The table lists mean nearest-neighbour distance and density for 15 crystals that contain oxygen. All values were calculated with SevenNet-0+D3(BJ) in SevenNet.

```
crystal	mean nearest-neighbour distance (Å)	density (g/cm³)
Al3GaO6 (R3)	1.875	4.60
HfTiO4 (I-4m2)	1.989	6.27
NaCuO (I4/mmm)	1.998	3.86
LaY3Al4O12 (Im-3m)	2.009	5.71
KNaNb2O6 (R3)	2.032	4.04
HfZn2SnO6 (R3)	2.045	7.45
MgZrO3 (R3c)	2.052	4.65
BaTeO3 (P2_1/m)	2.067	5.52
BaTiO3 (Amm2)	2.076	5.90
Zr3HfO8 (I-42m)	2.077	7.06
KLaHfTiO6 (Pmm2)	2.107	6.38
K2NiO2 (I4/mmm)	2.113	2.84
ScBiO3 (Pmm2)	2.141	6.90
Ba2TiSnO6 (P4/mmm)	2.184	6.54
K2Sn2O3 (R-3m)	2.320	4.10
```

Across these rows, density and mean nearest-neighbour distance vary without a clear pattern.

Some of these crystals exist only on paper. Calculations of this kind do not show which ones can be made.